The table lists the minimum direct gap and effective electron mass of 13 crystals of four elements, calculated with AM05 in VASP. These calculations use structures previously relaxed with r2SCAN. Mean atomic masses are taken from the formulas, not from the calculations.

```
crystal      structure  mean atomic mass (u)  minimum direct gap (eV)  electron mass (mₑ)
KLaZr2O6        P4/mmm                  45.6                      3.2               0.577
TaNbBi2O8           P2                  68.3                      2.3               1.442
Y2MgP2Br2          R3m                  60.6                      1.3               0.387
GaInCu2O4         C2/m                  47.0                      0.8               0.460
HfTi2Pb3O9        Cmmm                  69.3                      2.1               0.718
Rb2KAlF6         Fm-3m                  35.1                      6.8               0.500
MgAg2SnS4        I-42m                  60.9                      0.6               0.149
Sc2TaNbO8           P2                  41.0                      3.6               1.953
SrAl2SnO6        I-42m                  35.6                      1.0               0.320
Y2CdP2Br2          R3m                  73.1                      0.5               0.208
BaCaSn2O6       P4/mmm                  51.1                      2.0               0.193
Ba2ZrSnO6       P4/mmm                  58.1                      2.6               0.314
MgCd5Te4Se2       P3m1                 104.6                      0.5               0.076
```

Minimum direct gap and effective electron mass tend to rise together, with a larger minimum direct gap mostly paired with a larger effective electron mass. Rb2KAlF6 and TaNbBi2O8 run against this: Rb2KAlF6 has the larger minimum direct gap (6.8 eV against 2.3 eV), yet its effective electron mass is smaller (0.500 mₑ against 1.442 mₑ). One more counterexample is given by BaCaSn2O6 and GaInCu2O4. The minimum direct gap of BaCaSn2O6, 2.0 eV, is larger than the 0.8 eV of GaInCu2O4, yet the effective electron mass of BaCaSn2O6, 0.193 mₑ, is smaller than the 0.460 mₑ of GaInCu2O4. The 3 crystals that contain magnesium have a mean minimum direct gap of 0.8 eV, the others one of 2.5 eV. Not all of these crystals need be makeable, and calculations of this kind cannot tell. Some exist only on paper.